For 12 films that contain copper, we calculated ionisation energy and minimum direct gap with HSE06 in the unnamed code. The results are in the table. The relaxed structures come from PBEsol.

| crystal | crystal structure | film | ionisation energy (eV) | minimum direct gap (eV) |
|---|---|---|---|---|
| Cu4SeO(110) | P-43m | 9.9 Å | 5.870 | 0.7 |
| GaCuO2(100) | Pna2_1 | 13.3 Å | 5.662 | 1.2 |
| Cs2NbCuSe4(100) | Fddd | 5.7 Å | 4.363 | 1.2 |
| CdCu2SiTe4(100) | I-42m | 15.2 Å | 5.762 | 1.3 |
| In2CuAgS4(100) | I-4 | 8.4 Å | 5.624 | 1.6 |
| Cu2O(111) | Pn-3m | 9.8 Å | 5.449 | 1.9 |
| BaCu2PbO3(100) | – | 13 Å, Pb at the surface | 5.121 | 2.1 |
| CuAgI2(11-20) | P3m1 | 10.8 Å | 5.889 | 2.7 |
| BaCaCu2O3(100) | – | 13 Å, Ca at the surface | 5.038 | 3.1 |
| CuCl(110) | zinc blende | 7.5 Å | 6.454 | 3.2 |
| BaSrCu2O3(100) | – | 13 Å, Sr at the surface | 4.878 | 3.3 |
| LiCuBrCl(11-20) | P3m1 | 3.9 Å | 6.274 | 4.1 |

Knowing the ionisation energy of a crystal here does not tell much about its minimum direct gap. The mean ionisation energy is 5.012 eV for the 3 crystals that contain barium and 5.705 eV for the rest.